Using VASP 6.6.1 with PBE, I obtained the degree of spin polarisation near the Fermi level and net spin moment per atom of 11 crystals that contain germanium, listed in the table below. Note on the mean atomic mass: it follows from the formula and does not depend on the calculations.

| crystal | structure | degree of spin polarisation (%) | mean atomic mass (u) | net moment per atom (μB) |
|---|---|---|---|---|
| CoWGe | P-62m | 24.1 | 105.1 | 0.33 |
| Gd2MgGe2 | P4/mbm | 4.3 | 96.8 | 2.83 |
| NdSiGe | Imma | 65.6 | 81.7 | 1.17 |
| MnPdGe | P-62m | 35.6 | 78.0 | 1.12 |
| MnNiGeSn | F-43m | 22.2 | 76.2 | 1.06 |
| NdAl4AuGe2 | R-3m | 69.6 | 74.3 | 0.44 |
| Y2TiGe2 | P4/mbm | 34.0 | 74.2 | 0.34 |
| VFe5Ge2Sn2 | Cm | 11.8 | 71.3 | 0.87 |
| CoRuSiGe | P4mm | 19.5 | 65.2 | 0.19 |
| TiCo4Ge | P-6m2 | 17.1 | 59.4 | 0.17 |
| FeSiGe | Ima2 | 26.2 | 52.2 | 0.34 |

The degrees of spin polarisation near the Fermi level show no clear dependence on the mean atomic masses in this table.